**Computed substitution energy, density of states near the Fermi level and change in volume per atom of point defects in crystals that contain nickel**

We calculate the substitution energy, density of states near the Fermi level and change in volume per atom of 10 point defects in crystals that contain nickel with LDA in VASP and collect the values in the table below.

| crystal | crystal structure | defect | substitution energy (eV) | DOS within 0.4 eV of the Fermi level (states/eV per atom) | change in volume (%) |
|---|---|---|---|---|---|
| NiSnSb2 | R3m | Fe-doped, cell of 28 atoms | 0.87 | 0.6 | -1.80 |
| Al4Ni2AgRu | P4/mmm | Li-doped, cell of 32 atoms | -0.45 | 0.4 | -1.15 |
| AlNi | CsCl type | Zn-doped, cell of 32 atoms | 0.80 | 0.4 | -0.16 |
| TiNiCu | I4mm | Fe-doped, cell of 27 atoms | 0.49 | 0.5 | 0.00 |
| LaNiBN | P4/nmm | Cu-doped, cell of 32 atoms | 0.95 | 0.4 | 0.49 |
| NiPtSi2 | Pmn2_1 | Zn-doped, cell of 32 atoms | 1.98 | 0.3 | 1.58 |
| CoNi3Si8 | C2/m | Zn-doped, cell of 36 atoms | 3.22 | 0.3 | 2.38 |
| Co3NiSi8 | Pmmm | Zn-doped, cell of 24 atoms | 3.00 | 0.2 | 2.65 |
| NiPdSi | P-62m | Sn-doped, cell of 27 atoms | 1.17 | 0.2 | 2.77 |
| CoNiSi4 | R-3m | Sn-doped, cell of 24 atoms | 1.74 | 0.2 | 3.38 |

The table shows a tendency for the change in volume per atom to increase with the substitution energy. Compare Zn-doped CoNi3Si8 with Sn-doped CoNiSi4: Zn-doped CoNi3Si8 has the higher substitution energy (3.22 eV versus 1.74 eV) but the smaller change in volume per atom (2.38 % versus 3.38 %). Li-doped Al4Ni2AgRu shows the lowest substitution energy, -0.45 eV, and Zn-doped CoNi3Si8 the highest, 3.22 eV.

We treat the defects as neutral and take the pure elements as the source and sink of exchanged atoms.